**Crystals of space group P6/mmm that contain boron: volume per atom and density**

We compute the volume per atom and density of 9 crystals of space group P6/mmm that contain boron with PBE, using VASP, and collect the results in the table. The column for mean atomic mass follows directly from each formula and involves no calculation of the crystal.

```
crystal	mean atomic mass (u)	volume per atom (Å³)	density (g/cm³)
GaB5	21	8.4	4.09
SmBeB4	34	9.0	6.20
MgB2	15	9.6	2.65
CaB2	21	12.2	2.79
BaErB4	58	13.6	7.07
SrB2	36	14.0	4.33
Al4B3P	21	14.1	2.52
BaB2	53	15.6	5.64
MgB2Te4	79	24.0	5.50
```

Where the density is higher, the mean atomic mass is usually higher too. SmBeB4 and MgB2Te4 run against this tendency: SmBeB4 has the higher density of the two (6.20 g/cm³ against 5.50 g/cm³), yet its mean atomic mass, 34 u, is lower than that of MgB2Te4, 79 u. Density divides mean atomic mass by volume per atom. For MgB2Te4 the volume per atom is 24.0 Å³, for SmBeB4 it is 9.0 Å³, and this extra room makes MgB2Te4 the less dense of the two even though its atoms are heavier. Replacing the element by the next one down its group, as in MgB2 2.65 g/cm³, CaB2 2.79 g/cm³, SrB2 4.33 g/cm³, BaB2 5.64 g/cm³, increases the density each time.